Calculated maximum gap near the Fermi level, distance to the site's neighbours and maximum atomic spin moment for a set of point defects in crystals that contain strontium

For 7 point defects in crystals that contain strontium, the maximum gap near the Fermi level, distance to the site's neighbours and maximum atomic spin moment were computed with PBEsol in VASP 6.6.1. The table shows them.

| crystal | crystal structure | defect | max. gap near the Fermi level (eV) | mean distance to neighbours (Å) | max. spin moment of an atom (μB) |
|---|---|---|---|---|---|
| SrAu2O4 | I4_1/a | Rb-doped, cell of 28 atoms | 1.38 | 2.7797 | 0.064 |
| SrSnCO | P3m1 | N-doped, cell of 36 atoms | 0.31 | 2.2648 | 0.090 |
| SrMg2N2 | P4mm | 12.5% Cu | 0.66 | 2.2599 | 0.224 |
| Sr2IN | R-3m | C-doped, cell of 28 atoms | 0.93 | 2.7264 | 0.314 |
| SrTiO3 | I4/mcm | 4.17% N | 1.48 | 1.9409 | 0.358 |
| Sr2CaTeO6 | P2_1/c | 8.33% N | 2.12 | 1.9850 | 0.515 |
| Sr4PtO6 | R-3c | Rh-doped, cell of 44 atoms | 1.99 | 2.0444 | 0.517 |

On the whole, the maximum atomic spin moment is larger where the maximum gap near the Fermi level is larger. Compare Rb-doped SrAu2O4 with SrMg2N2 with 12.5% Cu: maximum gap near the Fermi level 1.38 eV against 0.66 eV, maximum atomic spin moment 0.064 μB against 0.224 μB. The maximum gap near the Fermi level of Rb-doped SrAu2O4 is larger, and still its maximum atomic spin moment is smaller.